This section reports calculated mean nearest-neighbour distance and surface energy for 7 films that contain silver. All values come from PET-OMAD-S calculations carried out in UPET 0.3.1.

| crystal | crystal structure | film | mean nearest-neighbour distance (Å) | surface energy (J/m²) |
|---|---|---|---|---|
| AgAu2Pt3(010) | Amm2 | 5.5 Å | 2.641 | 1.5 |
| Ag2Pd3Sn(010) | C2/m | 4.2 Å | 2.715 | 1.3 |
| Cu2AgSn(100) | Pmn2_1 | 4.4 Å | 2.597 | 0.9 |
| CuAgSn(001) | I4/mmm | 13.3 Å | 2.683 | 0.7 |
| InCuAg2(11-20) | P3m1 | 7.4 Å | 2.626 | 0.7 |
| In2AgAsSe2(100) | I-4m2 | 6.4 Å | 2.589 | 0.5 |
| AgGaS2(110) | I-42d | 12.0 Å | 2.307 | 0.4 |

The highest surface energy in the table belongs to AgAu2Pt3(010) (1.5 J/m²). The lowest surface energy belongs to AgGaS2(110) (0.4 J/m²). Taken as a whole, the table suggests that a larger mean nearest-neighbour distance usually accompanies a higher surface energy. Cu2AgSn(100) and CuAgSn(001) illustrate an exception: the surface energy of Cu2AgSn(100) (0.9 J/m²) is higher than that of CuAgSn(001) (0.7 J/m²), but the mean nearest-neighbour distance of Cu2AgSn(100) (2.597 Å) is smaller than that of CuAgSn(001) (2.683 Å).